Longitudinal speed of sound, Debye temperature and shear modulus of crystals that contain platinum from calculation

Calculations with PET-OMat-S in UPET supplied the longitudinal speed of sound, Debye temperature and shear modulus shown here for 10 crystals that contain platinum.

```
crystal        structure  longitudinal speed of sound (km/s)  elastic Debye temperature (K)  shear modulus (GPa)
MnAl5Co2AuPt          Pm                               4.935                         348.74                 53.3
Ta8Pt             I4/mmm                               4.039                         236.36                 57.5
Al6Cu3PtRu2       P4/mmm                               5.630                         418.16                 68.6
AlPt4               I4/m                               3.949                         207.99                 41.0
MnCoPt2B2             Cm                               4.035                         274.82                 43.8
MnFe4Ni8PdPt2       Fmm2                               4.904                         395.25                 79.8
Al6Ni3PtRu2           Cm                               5.911                         436.39                 74.2
Pd3PtGe4          Cmc2_1                               4.321                         277.85                 45.1
Fe4NiCu2Pt          Amm2                               4.965                         367.27                 65.9
NiCu2Pt             Cmmm                               4.574                         317.14                 60.9
```

Longitudinal speed of sound and Debye temperature tend to rise together here: where the longitudinal speed of sound is higher, the Debye temperature is usually higher too. Consider MnAl5Co2AuPt and MnFe4Ni8PdPt2. Although the longitudinal speed of sound of MnAl5Co2AuPt is higher (4.935 km/s against 4.904 km/s), its Debye temperature is lower: 348.74 K against 395.25 K. Values of longitudinal speed of sound range from 3.949 km/s for AlPt4 up to 5.911 km/s for Al6Ni3PtRu2. Averaged over the 4 crystals that contain aluminium, the longitudinal speed of sound is 5.106 km/s. For the rest, it is 4.473 km/s.